### Results for films with (001) faces: electron affinity, ionisation energy and band gap

The table lists the electron affinity, ionisation energy and band gap of 8 films with (001) faces. All values were calculated with HSE06@PBE in GPAW 26.7.0. The geometries come from a prior relaxation with r2SCAN.

| crystal | crystal structure | film | electron affinity (eV) | ionisation energy (eV) | band gap (eV) |
|---|---|---|---|---|---|
| MgF2(001) | rutile | 4.5 Å | 1.57 | 9.4 | 7.797 |
| SiO2(001) | C2/c | 10.3 Å | 4.09 | 8.1 | 3.966 |
| MgC2(001) | I4/mmm | 11.2 Å | 4.11 | 7.7 | 3.546 |
| SnS2(001) | Fd-3m | 10.5 Å | 4.78 | 6.6 | 1.824 |
| NaSbO2(001) | C2/c | 4.4 Å | 2.02 | 5.7 | 3.670 |
| ZnSb(001) | Pbca | 4.0 Å | 3.54 | 4.8 | 1.275 |
| PbS(001) | rock salt | 14.8 Å | 3.39 | 4.6 | 1.227 |
| BaO(001) | rock salt | 8.2 Å | 1.00 | 4.2 | 3.252 |

Crystals with a larger band gap mostly have a higher ionisation energy as well. An exception appears with BaO(001) and ZnSb(001). With 3.252 eV, BaO(001) has the larger band gap, while ZnSb(001) has 1.275 eV. The ionisation energy of BaO(001), 4.2 eV, is lower than the 4.8 eV of ZnSb(001). No crystal in the table exceeds the band gap of MgF2(001), which is 7.797 eV. None falls below that of PbS(001), which is 1.227 eV.